**Computed density, Debye temperature and elastic constant C13 of crystals of four elements**

The following table gives calculated density, Debye temperature and elastic constant C13 for 13 crystals of four elements. The calculations used PET-OMat-S as implemented in UPET 0.3.1.

| crystal | structure | density (g/cm³) | elastic Debye temperature (K) | C13 (GPa) |
|---|---|---|---|---|
| AlFeAu2O4 | R-3m | 9.6 | 411.9 | 58 |
| Cr3Al2WC2 | P3m1 | 7.4 | 562.0 | 117 |
| BaZrGa2O6 | P4/mmm | 6.6 | 535.6 | 98 |
| Al3CoNiAg | P3m1 | 6.4 | 390.8 | 85 |
| YSc2In2N5 | I4mm | 6.2 | 577.9 | 114 |
| Ag2HgSiTe4 | I-42m | 6.1 | 156.9 | 32 |
| CaCoNiGe2 | I-4m2 | 6.1 | 326.9 | 76 |
| Li2NbBiO6 | R-3 | 5.8 | 504.1 | 88 |
| Cd2HgSeS2 | P3m1 | 5.7 | 189.3 | 33 |
| CaFe2AsP | I4mm | 5.5 | 440.1 | 49 |
| ZnCd5Se4S2 | P3m1 | 5.1 | 204.9 | 33 |
| Al9CdFeMo | P-6m2 | 4.2 | 264.7 | 56 |
| Al5GaSb3As3 | P3m1 | 4.1 | 308.9 | 28 |

Cr3Al2WC2 shows the highest elastic constant C13 in the table (117 GPa), while Al5GaSb3As3 shows the lowest elastic constant C13 (28 GPa). Where the elastic constant C13 is higher, the Debye temperature is usually higher too.

CaCoNiGe2 has a higher elastic constant C13 than CaFe2AsP (76 GPa against 49 GPa), yet its Debye temperature is lower, at 326.9 K against 440.1 K. Of the entries, 3 contain cadmium. Their elastic constant C13 averages 41 GPa, against 74 GPa for the others.